For each of 12 crystals that contain antimony, the table gives the transverse speed of sound, volume per atom and minimum optical phonon frequency as calculated with MACE-MPA-0 in MACE.

| crystal | structure | transverse speed of sound (km/s) | volume per atom (Å³) | min. optical phonon at Γ (cm⁻¹) |
|---|---|---|---|---|
| Cs2AgSbI6 | P4/mmm | 1.265 | 45.82 | 10.5 |
| Ga3In2Sb5 | Imm2 | 2.025 | 32.20 | 39.9 |
| AlIn3Sb3N | P3m1 | 0.999 | 29.24 | 24.3 |
| ZnAlSbSe | R3m | 2.221 | 27.01 | 46.4 |
| Al4Sb3As3P4 | R3m | 2.090 | 25.88 | 14.5 |
| AlInSbN | R3m | 1.972 | 22.02 | 66.8 |
| GdY3Ni4Sb4 | P-43m | 2.744 | 21.71 | 83.7 |
| Y3ScNi4Sb4 | P-43m | 2.896 | 20.98 | 88.6 |
| Ni3Sn2Sb2 | Cm | 2.275 | 18.58 | 84.8 |
| NiReSb | half-Heusler | 1.472 | 16.90 | 82.7 |
| Ni6Sn2BiSb | Pmm2 | 2.216 | 16.32 | 47.6 |
| InSb2BrO4 | P4/mmm | 2.317 | 16.04 | 47.6 |

Of the crystals listed, Cs2AgSbI6 has the largest volume per atom (45.82 Å³) and InSb2BrO4 the smallest volume per atom (16.04 Å³). Crystals with a higher minimum optical phonon frequency tend to have a smaller volume per atom. Y3ScNi4Sb4 is an exception: its minimum optical phonon frequency is higher than that of InSb2BrO4 (88.6 cm⁻¹ against 47.6 cm⁻¹), yet its volume per atom is larger (20.98 Å³ against 16.04 Å³). For the 5 crystals that contain nickel, the volume per atom averages 18.90 Å³. The remaining entries average 28.32 Å³.